Density of states near the Fermi level and surface energy for a set of films with (100) faces

The density of states near the Fermi level and surface energy listed here for 11 films with (100) faces are calculated values. We obtained them with PBE in Quantum ESPRESSO.

\begin{tabular}{lrrrr}
\hline
crystal & crystal structure & film & DOS within 0.2 eV of the Fermi level (states/eV per atom) & surface energy (J/m²) \\
\hline
Mg4ZnPd(100) & C2/m & 20.1 Å & 0.35 & 0.7 \\
LiNiP(100) & P4/nmm & 5.6 Å & 0.43 & 0.9 \\
Ir2SiGe(100) & P2\_1 & 9.7 Å & 0.40 & 1.0 \\
LaIrSi3(100) & I4mm & 8.6 Å & 0.48 & 1.2 \\
PdIrGe(100) & P4/nmm & 3.9 Å & 0.92 & 1.4 \\
NiPdSi2(100) & Pmn2\_1 & 11.9 Å & 0.40 & 1.5 \\
Cu2Pd5(100) & C2/m & 10.9 Å & 1.35 & 1.5 \\
NbWSi4(100) & C2/m & 12.1 Å & 0.54 & 2.1 \\
WMoSi4(100) & Cmmm & 9.1 Å & 0.48 & 2.2 \\
Ni2WMo2(100) & C2/m & 4.0 Å & 1.12 & 2.6 \\
TiMo5(100) & P2/m & 8.3 Å & 0.99 & 3.2 \\
\hline
\end{tabular}

As a rule, the surface energy is higher where the density of states near the Fermi level is higher. This is a tendency, not a strict law. LaIrSi3(100) and NiPdSi2(100) go against this tendency. LaIrSi3(100) has the higher density of states near the Fermi level of the two (0.48 states/eV per atom against 0.40 states/eV per atom), yet its surface energy (1.2 J/m²) is lower than that of NiPdSi2(100) (1.5 J/m²). PdIrGe(100) and WMoSi4(100) also go against the tendency. The density of states near the Fermi level of PdIrGe(100) is 0.92 states/eV per atom and that of WMoSi4(100) is 0.48 states/eV per atom, while their surface energies are 1.4 J/m² and 2.2 J/m², so the surface energy of PdIrGe(100) is lower. The density of states near the Fermi level ranges from 0.35 states/eV per atom for Mg4ZnPd(100) to 1.35 states/eV per atom for Cu2Pd5(100).